### Band gap, ionisation energy and surface energy, computed for films that contain oxygen

This table lists band gap, ionisation energy and surface energy for 12 films that contain oxygen, all calculated with PBEsol in Quantum ESPRESSO.

```
crystal,crystal structure,film,band gap (eV),ionisation energy (eV),surface energy (J/m²)
TiO2(001),rutile,5.9 Å,2.723,6.9,1.1
GaAgO2(11-20),P3m1,9.4 Å,0.291,6.0,0.2
SrLaGaO4(100),I4mm,3.8 Å,2.840,4.6,0.9
Zn3CdO4(11-20),P3m1,8.2 Å,0.953,5.9,0.8
CaSeO4(001),I4_1/a,11.6 Å,3.453,7.6,0.4
Zn2SO(110),P4/mmm,9.5 Å,0.565,5.5,-0.1
Sr2ZnWO6(010),P2_1/c,8.4 Å,2.320,5.9,1.1
TeO2(010),P2_12_12_1,9.9 Å,2.848,5.6,0.4
ScZnAlO4(11-20),R3m,8.1 Å,2.505,5.0,0.6
MgSiO3(001),C2/c,7.4 Å,3.094,5.9,1.3
KClO3(010),P2_1/m,5.6 Å,5.544,6.9,0.2
In2O3(0001),R-3c,12.1 Å,1.264,6.4,1.2
```

Sorting by band gap doesn't put surface energy in any recognisable order here. MgSiO3(001) has the highest surface energy here, 1.3 J/m². At the other end is Zn2SO(110), with −0.1 J/m².